The table holds calculated lattice parameter b and lattice parameter a. It covers 9 crystals of space group I2_12_12_1. The method is PBE, and the program is CP2K. Some crystals in this set exist only on paper. Calculations of this kind cannot tell which ones can be made.

| crystal | b (Å) | a (Å) |
|---|---|---|
| ZrHfSiN4 | 7.2579 | 6.651 |
| LaTiSe2N | 6.5113 | 6.295 |
| HfSiGeN4 | 6.8790 | 6.220 |
| LaTiS2N | 6.2634 | 6.182 |
| In4AsP3 | 6.0350 | 6.034 |
| MgGeAsP | 5.9624 | 5.877 |
| GaCuAsCl | 5.9554 | 5.796 |
| LaTiNO2 | 5.6646 | 5.649 |
| AlGaAsP | 5.6361 | 5.637 |

Where the lattice parameter b is larger, the lattice parameter a is usually larger too. Compare HfSiGeN4 with LaTiSe2N. The lattice parameter b of HfSiGeN4, 6.8790 Å, is larger than the 6.5113 Å of LaTiSe2N. The lattice parameter a of HfSiGeN4, 6.220 Å, is smaller than the 6.295 Å of LaTiSe2N. This goes against the tendency. The lattice parameter b ranges from 5.6361 Å for AlGaAsP to 7.2579 Å for ZrHfSiN4. For the 5 crystals that contain nitrogen, the lattice parameter b averages 6.5152 Å. For all others it averages 5.8972 Å.